# Results for crystals of space group Cmmm: volume per atom, density of states near the Fermi level and formation energy

With Quantum ESPRESSO 7.5, the volume per atom, density of states near the Fermi level and formation energy were computed at the PBE level for 12 crystals of space group Cmmm, which are collected in the following table.

```
crystal   volume per atom (Å³)  DOS within 0.2 eV of the Fermi level (states/eV per atom)  formation energy (eV/atom)
Mn2AlB2                   9.08                                                        0.5                      −0.475
HfTi3N4                  10.18                                                        0.4                      −1.715
TiWO4                    11.07                                                        0.6                      −2.397
FeNi2                    11.20                                                        0.8                      −0.079
FeCo                     11.45                                                        0.8                      −0.020
MnFe3Co2                 11.48                                                        0.8                       0.012
HfTiC2                   12.16                                                        0.3                      −0.059
NbMoSi4                  14.20                                                        0.3                      −0.467
ZrTiN                    14.27                                                        0.5                      −1.277
Hf2Ti2CN                 14.38                                                        0.5                      −0.976
Mn2AlP2                  15.74                                                        0.7                      −0.029
Ta2S5                    24.71                                                        0.5                      −0.644
```

From these values, no systematic dependence of the formation energy on the volume per atom can be identified.